## Table of mean nearest-neighbour distance and density for crystals of space group P4/mmm

SevenNet 0.13.0 was used with SevenNet-0 to calculate the mean nearest-neighbour distance and density of the 13 crystals of space group P4/mmm tabulated below. The column giving mean atomic mass is obtained from each formula and is not an outcome of the calculations.

| crystal | mean nearest-neighbour distance (Å) | density (g/cm³) | mean atomic mass (u) |
|---|---|---|---|
| La2Al8Ni | 2.7610 | 4.124 | 50 |
| K2TaNbO6 | 2.1858 | 5.625 | 45 |
| CaOsSO2 | 2.2109 | 6.501 | 59 |
| ZnIn2SiO6 | 1.9663 | 6.558 | 42 |
| NbVC2 | 2.1431 | 6.769 | 42 |
| ReWO6 | 1.9035 | 6.902 | 58 |
| SrPbO2 | 2.6128 | 7.522 | 82 |
| In6Pt | 2.9372 | 8.152 | 126 |
| Mn2FeCo | 2.4118 | 8.294 | 56 |
| Zn2NiPd | 2.5577 | 9.149 | 74 |
| CoCuMo2 | 2.6076 | 9.939 | 79 |
| CoPd | 2.6466 | 10.233 | 83 |
| HfTa3O8 | 2.1676 | 11.055 | 71 |

As a rule, though not without exception, a higher mean atomic mass is accompanied by a larger mean nearest-neighbour distance in this set. One counter-example is Zn2NiPd, whose mean atomic mass of 74 u is higher than the 50 u of La2Al8Ni. Even so, its mean nearest-neighbour distance is smaller, at 2.5577 Å compared with 2.7610 Å. A further case is ReWO6, whose mean atomic mass (58 u) is higher than that of K2TaNbO6 (45 u) but whose mean nearest-neighbour distance (1.9035 Å) is smaller than that of K2TaNbO6 (2.1858 Å).